## Surface energy, work function and density of states near the Fermi level for a set of films with (010) faces

Calculations with PBEsol in GPAW give the surface energy, work function and density of states near the Fermi level of the 10 films with (010) faces listed here.

```
crystal          crystal structure    film  surface energy (J/m²)  work function (eV)  DOS within 0.2 eV of the Fermi level (states/eV per atom)
SrScSi2Sn2(010)               Amm2   6.4 Å                   0.75                3.58                                                       0.55
Zr2Ti2NbN5(010)               Immm   8.8 Å                   1.49                2.64                                                       0.40
HfNb2CN2(010)                 Imm2   6.6 Å                   1.72                2.94                                                       0.27
TiAl2(010)                    Cmmm  18.1 Å                   1.74                4.33                                                       0.46
Pd2SiGe(010)                Pmc2_1  18.5 Å                   1.77                4.37                                                       0.39
TiAl4W(010)                   Amm2   7.6 Å                   1.90                4.40                                                       0.73
ZrSi(010)                     Pnma   3.8 Å                   2.12                3.91                                                       0.62
TiMoSi2(010)                P2_1/m   8.0 Å                   2.33                4.59                                                       0.82
TaNbAsP(010)                  Imm2  10.2 Å                   2.80                4.67                                                       0.56
TiB(010)                      Pnma   9.1 Å                   3.48                3.92                                                       0.61
```

The surface energy ranges from 0.75 J/m² for SrScSi2Sn2(010) to 3.48 J/m² for TiB(010). As a rule, the crystals with the larger work function are also those whose surface energy is higher.

TiAl4W(010) and TiB(010) go against this tendency. The work function of TiAl4W(010) is larger (4.40 eV against 3.92 eV), while its surface energy is lower: 1.90 J/m² against 3.48 J/m². TiAl2(010) is another exception: it has the larger work function (4.33 eV against 3.91 eV for ZrSi(010)), yet its surface energy is lower, at 1.74 J/m² compared with 2.12 J/m². The work function does not settle the surface energy, as ZrSi(010) and TiB(010) show. Their work function is close (3.91 eV against 3.92 eV), while their surface energy is 2.12 J/m² against 3.48 J/m².